Each row of the table is one of 6 crystals of two elements. The columns give the density of states near the Fermi level and product of resistivity and mean free path from LDA calculations. SIESTA was used for all of them. The crystal structures were relaxed beforehand with PBEsol.

```
crystal,structure,DOS within 0.2 eV of the Fermi level (states/eV per atom),resistivity × mean free path (×10⁻¹⁶ Ω m²)
HfH2,I4/mmm,0.2,18.799
ZrH2,I4/mmm,0.2,19.121
TiH2,I4/mmm,0.4,14.902
HfF2,I4/mmm,0.6,10.759
HfCl2,fluorite,1.3,12.007
HfBr2,fluorite,1.5,11.707
```

The product of resistivity and mean free path is largest for ZrH2 (19.121 ×10⁻¹⁶ Ω m²). It is smallest for HfF2 (10.759 ×10⁻¹⁶ Ω m²). Crystals with a higher density of states near the Fermi level mostly have a smaller product of resistivity and mean free path. This is a tendency, not a strict rule. An exception appears with HfCl2 and HfF2. Of the two, HfCl2 has the higher density of states near the Fermi level: 1.3 states/eV per atom versus 0.6 states/eV per atom. Its product of resistivity and mean free path, however, is larger: 12.007 ×10⁻¹⁶ Ω m² versus 10.759 ×10⁻¹⁶ Ω m². Consider the 3 crystals that contain hydrogen. Their product of resistivity and mean free path averages 17.607 ×10⁻¹⁶ Ω m². For all other crystals, the average is 11.491 ×10⁻¹⁶ Ω m².